# Crystals of space group P-3m1 and their density of states near the Fermi level and net spin moment per atom

The table below lists density of states near the Fermi level and net spin moment per atom for 7 crystals of space group P-3m1, all calculated with LDA in CP2K 2026.2.

```json
[
  {"crystal": "Al2Co", "DOS within 0.2 eV of the Fermi level (states/eV per atom)": 0.582, "net moment per atom (μB)": 0.132},
  {"crystal": "CrTe2", "DOS within 0.2 eV of the Fermi level (states/eV per atom)": 0.502, "net moment per atom (μB)": 0.798},
  {"crystal": "MnZnTe2", "DOS within 0.2 eV of the Fermi level (states/eV per atom)": 0.467, "net moment per atom (μB)": 1.161},
  {"crystal": "TiAl2PbO6", "DOS within 0.2 eV of the Fermi level (states/eV per atom)": 0.371, "net moment per atom (μB)": 0.000},
  {"crystal": "V2Ge2Te5", "DOS within 0.2 eV of the Fermi level (states/eV per atom)": 0.821, "net moment per atom (μB)": 0.460},
  {"crystal": "VTeS", "DOS within 0.2 eV of the Fermi level (states/eV per atom)": 0.638, "net moment per atom (μB)": 0.000},
  {"crystal": "MnMoP2", "DOS within 0.2 eV of the Fermi level (states/eV per atom)": 0.468, "net moment per atom (μB)": 0.365}
]
```

The density of states near the Fermi level gives little guide to the net spin moment per atom here. Close in density of states near the Fermi level at 0.467 states/eV per atom and 0.468 states/eV per atom, MnZnTe2 and MnMoP2 stand well apart in net spin moment per atom, at 1.161 μB and 0.365 μB.